**Table of density and lattice parameter a for crystals of space group P4/nmm that contain antimony**

The table lists density and lattice parameter a for 8 crystals of space group P4/nmm that contain antimony, calculated with LDA in VASP 6.6.1.

| crystal | density (g/cm³) | a (Å) |
|---|---|---|
| LaAuSb2 | 9.695 | 4.39 |
| KMgSb | 3.426 | 4.72 |
| LaZnSbO | 7.066 | 4.15 |
| GaAuSb | 9.482 | 5.19 |
| LaPd2Sb2 | 9.044 | 4.62 |
| Sb2Se2O | 6.522 | 3.91 |
| MnAuSb | 10.760 | 4.61 |
| NdZnSbO | 7.535 | 4.05 |

- The lattice parameter a and the density do not follow each other in any clear way here.
- 3 entries contain oxygen. Their lattice parameter a averages 4.04 Å, compared with 4.71 Å for the others.
- The lattice parameter a ranges from 3.91 Å for Sb2Se2O to 5.19 Å for GaAuSb.